## Films that contain phosphorus and their calculated electron affinity, ionisation energy and minimum direct gap

The following table holds calculated values. It gives the electron affinity, ionisation energy and minimum direct gap for 9 films that contain phosphorus. The calculations used PBE in VASP.

```
crystal,crystal structure,film,electron affinity (eV),ionisation energy (eV),minimum direct gap (eV)
Sr2MgZnP2F2(100),–,"8 Å, Mg at the surface",2.75,3.532,0.8
SrCa2BiP(110),–,"9 Å, Bi at the surface",3.39,3.568,0.6
In2PN(110),–,"8 Å, N at the surface",4.63,4.833,0.3
Al2InP2N(11-20),P3m1,5.6 Å,4.45,5.111,0.7
Al3InSb2P2(010),Cm,8.4 Å,4.06,5.177,1.3
AlIn2AsP2(11-20),P3m1,10.4 Å,4.14,5.262,1.3
AlIn2As2P(11-20),P3m1,4.2 Å,3.59,5.381,1.9
GaAlP2(11-20),R3m,9.7 Å,4.47,5.530,1.5
Al2InP3(010),–,"12 Å, P at the surface",4.41,5.531,1.7
```

As a rule, a larger minimum direct gap goes with a higher ionisation energy in this table. Sr2MgZnP2F2(100) and In2PN(110) go against this tendency. The minimum direct gap of Sr2MgZnP2F2(100) is larger, at 0.8 eV against 0.3 eV. Yet its ionisation energy is lower, at 3.532 eV against 4.833 eV. Consider the 6 crystals that contain aluminium. Their minimum direct gap has a mean of 1.4 eV. The other crystals have a mean minimum direct gap of 0.6 eV.